### Band gaps of crystals that contain gallium from calculation

We calculated the band gaps of 8 crystals that contain gallium with LDA as implemented in Quantum ESPRESSO, and the table that follows reports the values obtained. Before these calculations, the crystal structures had been relaxed with PBE. The mean atomic mass in the table is not a result of the calculations but follows directly from the chemical formula.

| crystal | structure | band gap (eV) | mean atomic mass (u) |
|---|---|---|---|
| LaYGa2O6 | R32 | 3.405 | 46.3 |
| AlGa5N6 | P31m | 2.095 | 38.3 |
| Ga2InBiO6 | R3 | 1.796 | 55.9 |
| GaCuO2 | P6_3/mmc | 0.763 | 41.3 |
| GaCuSeS | Pmm2 | 0.000 | 61.1 |
| AlGa2Sb2N | I-4m2 | 0.000 | 70.7 |
| GaInSb2 | P3m1 | 0.000 | 107.0 |
| GaIn2As2N | P3m1 | 0.000 | 77.2 |

The band gap and the mean atomic mass broadly move in opposite directions, so that crystals whose band gap is larger usually have a lower mean atomic mass. An exception to the trend appears when LaYGa2O6 is compared with AlGa5N6. The band gap of LaYGa2O6, 3.405 eV, is larger than that of AlGa5N6, 2.095 eV, and still its mean atomic mass is higher, 46.3 u against 38.3 u. The mean band gap amounts to 1.988 eV among the 3 crystals that contain oxygen and to 0.419 eV among the remaining ones.